Calculated transverse speed of sound, Poisson's ratio and Young's modulus of crystals of space group P6_3mc

Calculations with PBE in VASP provided the transverse speed of sound, Poisson's ratio and Young's modulus of 16 crystals of space group P6_3mc, which are listed in the table below.

```
crystal   transverse speed of sound (km/s)  Poisson's ratio  Young's modulus (GPa)
MgHgTe2                               1.48            0.339                     33
MgCd2Te3                              1.60            0.339                     34
CdS                                   1.95            0.355                     48
MgZnSe2                               2.20            0.327                     52
CdO                                   1.75            0.404                     53
ZnHgS2                                1.93            0.332                     58
Ga2InSb3                              2.08            0.264                     58
CaIn2SbP                              2.23            0.259                     60
SrIn2SbP                              2.20            0.245                     60
Ga2InAs3                              2.50            0.253                     81
ZnS                                   2.86            0.296                     85
LiRuN                                 2.45            0.356                     87
Ga2InP3                               3.12            0.248                    103
ZnO                                   2.76            0.355                    113
Ga2InN3                               3.55            0.274                    200
WSiC2                                 3.44            0.305                    256
```

A crystal with a higher Young's modulus usually also has a higher transverse speed of sound, with some exceptions. One counterexample is ZnHgS2, whose Young's modulus of 58 GPa is higher than that of MgZnSe2 (52 GPa). Its transverse speed of sound of 1.93 km/s is nevertheless lower than the 2.20 km/s found for MgZnSe2. The highest Young's modulus in the table belongs to WSiC2 (256 GPa), the lowest to MgHgTe2 (33 GPa).